Point defects in crystals that contain silicon: maximum atomic spin moment, distance to the site's neighbours and gap between filled and empty levels

The table lists the maximum atomic spin moment, distance to the site's neighbours and gap between filled and empty levels of 15 point defects in crystals that contain silicon, calculated with PBEsol in VASP 6.6.1.

| crystal | crystal structure | defect | max. spin moment of an atom (μB) | mean distance to neighbours (Å) | gap between filled and empty levels (eV) |
|---|---|---|---|---|---|
| Si2GeO6 | C2 | 12.5% B | 0.21 | 1.47 | 0.12 |
| Ni2SiO4 | spinel | Ge-doped, cell of 28 atoms | 1.55 | 1.79 | 0.59 |
| TiSiO4 | F-43m | Ga-doped, cell of 24 atoms | 0.07 | 1.80 | 0.00 |
| LiInSi2O6 | C2/c | Ga-doped, cell of 40 atoms | 0.31 | 1.82 | 0.00 |
| Mg2SiO4 | spinel | 25% Ga | 0.13 | 1.86 | 0.00 |
| SiO2 | P4_12_12 | 25% Sb | 0.21 | 1.99 | 0.31 |
| TiSiC2 | P3m1 | Nb-doped, cell of 36 atoms | 0.11 | 2.02 | 0.00 |
| Mg4Si2GeSnN8 | P1 | Sb-doped, cell of 32 atoms | 0.18 | 2.08 | 0.00 |
| LiSiNO | Pca2_1 | Mn-doped, cell of 32 atoms | 3.72 | 2.09 | 0.86 |
| SiGeO4 | P2_1 | F-doped, cell of 24 atoms | 0.34 | 2.09 | 0.76 |
| Si2GeN4 | Cc | Sb-doped, cell of 28 atoms | 0.18 | 2.10 | 0.00 |
| Si5SnN8 | Pm | Se-doped, cell of 28 atoms | 0.27 | 2.32 | 0.00 |
| MgSiO3 | C2/m | 16.7% Sb | 0.25 | 2.35 | 0.41 |
| Sc2Si2O7 | C2/m | Pb-doped, cell of 33 atoms | 0.26 | 2.37 | 0.21 |
| Y2Si2O7 | C2/m | Sr-doped, cell of 33 atoms | 0.15 | 2.51 | 0.00 |

Mn-doped LiSiNO has the largest maximum atomic spin moment in the table (3.72 μB). The smallest belongs to Ga-doped TiSiO4 (0.07 μB). A larger maximum atomic spin moment mostly goes with a larger gap between filled and empty levels. Ga-doped LiInSi2O6 has a larger maximum atomic spin moment than Si2GeO6 with 12.5% B (0.31 μB against 0.21 μB). Its gap between filled and empty levels, at 0.00 eV, is nevertheless smaller than the 0.12 eV of Si2GeO6 with 12.5% B.